Crystals that contain phosphorus, computed estimated Vickers hardness, Poisson's ratio, effective electron mass and elastic constant C44

The table lists estimated Vickers hardness, Poisson's ratio, effective electron mass and elastic constant C44 for 12 crystals that contain phosphorus, calculated with PBE in VASP 6.6.1.

```
crystal      structure  estimated Vickers hardness (GPa)  Poisson's ratio  electron mass (mₑ)  C44 (GPa)
Ga2In3AsP4         R3m                               5.3            0.260                0.04         31
Ga3As2P           P3m1                               6.6            0.226                0.04         39
AlIn2As2P        I-4m2                               4.8            0.269                0.04         41
Al2In4As3P3       P3m1                               4.8            0.275                0.05         26
AlGaInP3          P3m1                               6.3            0.257                0.12         36
Al4Sb2AsP          R3m                               5.1            0.258                0.15         30
B4SbAsP2           R3m                              18.3            0.149                0.31        109
Al5As4P            R3m                               6.2            0.254                0.33         36
Al4InAs2P3         R3m                               6.1            0.262                0.35         35
BP            wurtzite                              24.6            0.124                0.35        135
GaAlP2             R3m                               7.4            0.245                0.38         43
B3PN2            I-4m2                              37.6            0.141                0.43        285
```

At the top of the Poisson's ratio range is Al2In4As3P3 with 0.275. At the bottom is BP with 0.124. In most pairs of crystals, the one with the higher Poisson's ratio has the lower estimated Vickers hardness. The tendency does not hold for Al4InAs2P3 and Al4Sb2AsP. Despite a higher Poisson's ratio (0.262 against 0.258), Al4InAs2P3 has a higher estimated Vickers hardness, 6.1 GPa against 5.1 GPa. Mean Poisson's ratio: 0.138 for the 3 crystals that contain boron, 0.256 for the rest.